# Single layers and their work function and mean nearest-neighbour distance

The table holds 12 single layers. It lists their work function and mean nearest-neighbour distance. SIESTA 5.4.2 was used to compute these with PBEsol.

```json
[
  {"crystal": "CoBr2", "work function (eV)": 5.4, "mean nearest-neighbour distance (Å)": 2.533},
  {"crystal": "HfSn2Te6", "work function (eV)": 5.3, "mean nearest-neighbour distance (Å)": 2.912},
  {"crystal": "CdNiO2", "work function (eV)": 4.3, "mean nearest-neighbour distance (Å)": 2.075},
  {"crystal": "VBr3", "work function (eV)": 5.3, "mean nearest-neighbour distance (Å)": 2.514},
  {"crystal": "YF", "work function (eV)": 3.1, "mean nearest-neighbour distance (Å)": 2.354},
  {"crystal": "NaF2", "work function (eV)": 6.3, "mean nearest-neighbour distance (Å)": 2.095},
  {"crystal": "Hf2Sn2Te4SeS3", "work function (eV)": 5.6, "mean nearest-neighbour distance (Å)": 2.659},
  {"crystal": "Nb4Se3S5", "work function (eV)": 5.8, "mean nearest-neighbour distance (Å)": 2.497},
  {"crystal": "CrSe2", "work function (eV)": 5.7, "mean nearest-neighbour distance (Å)": 2.482},
  {"crystal": "SbTe2", "work function (eV)": 5.1, "mean nearest-neighbour distance (Å)": 3.005},
  {"crystal": "FeS", "work function (eV)": 4.9, "mean nearest-neighbour distance (Å)": 2.160},
  {"crystal": "Nb2PdS6", "work function (eV)": 5.7, "mean nearest-neighbour distance (Å)": 2.403}
]
```

The work function and the mean nearest-neighbour distance seem unrelated in this set. The mean nearest-neighbour distance ranges from 2.075 Å to 3.005 Å. The low end is CdNiO2. The high end is SbTe2.